## Overview of the volume per atom, density of states near the Fermi level and formation energy of crystals of space group R3m

Using CP2K with PBE+D4, I obtained the volume per atom, density of states near the Fermi level and formation energy of 6 crystals of space group R3m, listed in the table below. Unlike the other columns, the mean atomic mass was not calculated but obtained from the formula.

| crystal | volume per atom (Å³) | DOS within 0.2 eV of the Fermi level (states/eV per atom) | formation energy (eV/atom) | mean atomic mass (u) |
|---|---|---|---|---|
| BiTe3 | 32.4 | 0.7 | 0.0236 | 147.94 |
| BiSe3 | 25.2 | 0.7 | 0.0647 | 111.47 |
| SrAg4SbAs | 21.8 | 0.1 | -0.2613 | 102.25 |
| GaSbTeSe2 | 25.3 | 0.2 | -0.2890 | 95.41 |
| BiS3 | 24.1 | 0.5 | 0.0504 | 76.29 |
| Li2Zn | 16.2 | 0.4 | -0.0190 | 26.42 |

The 3 crystals that contain bismuth have a mean density of states near the Fermi level of 0.6 states/eV per atom, compared with 0.2 states/eV per atom for the others. The density of states near the Fermi level and the formation energy mostly rise together in this table: a higher density of states near the Fermi level usually goes with a higher formation energy. The tendency does not hold for BiTe3 and BiS3. The density of states near the Fermi level of BiTe3 is higher (0.7 states/eV per atom, against 0.5 states/eV per atom for BiS3). Its formation energy is lower (0.0236 eV/atom, against 0.0504 eV/atom).